For 16 crystals that contain niobium, the volume per atom and density given in the table were obtained from CHGNet 0.3.0 calculations performed with the chgnet package. The column of mean atomic masses is derived from the formulas and is not a result of the calculations.

```
crystal     structure  mean atomic mass (u)  volume per atom (Å³)  density (g/cm³)
NbCrS2O10          P4                    26                 11.82             3.70
NbW            P4/nmm                   138                 17.17            13.38
Nb4N3          I4/mmm                    59                 12.19             8.05
Sr2NbSnO6      P4/mmm                    48                 13.80             5.81
Nb2AsP           Imm2                    73                 16.97             7.14
ScNbO4          P-4m2                    34                 10.95             5.10
NbReSi          P-62m                   102                 15.20            11.19
NaNbO3         P4/mbm                    33                 12.50             4.35
ZrNbCN         P4/mmm                    53                 11.92             7.32
SrTiNbSnO6      F-43m                    44                 13.01             5.65
Nb2CO           P-6m2                    53                 11.97             7.41
Li2NbSbO6          R3                    32                 10.90             4.94
NbMoSi2Ge2       F222                    65                 15.05             7.18
TaNbAg2O6          R3                    59                 12.74             7.63
TiNbN2         P4/mmm                    42                 10.32             6.79
NbSi2          P6_222                    50                 14.76             5.59
```

- Across the table, the volume per atom generally follows the mean atomic mass: where the mean atomic mass is higher, the volume per atom is usually larger too.
- This trend does not hold for every pair, however. Of Nb4N3 and Sr2NbSnO6, Nb4N3 has the higher mean atomic mass (59 u against 48 u), yet its volume per atom (12.19 Å³) is smaller than that of Sr2NbSnO6 (13.80 Å³).
- An additional exception appears for ZrNbCN and SrTiNbSnO6, where the higher mean atomic mass belongs to ZrNbCN (53 u, as opposed to 44 u) even though the volume per atom of ZrNbCN is smaller (11.92 Å³ compared with 13.01 Å³).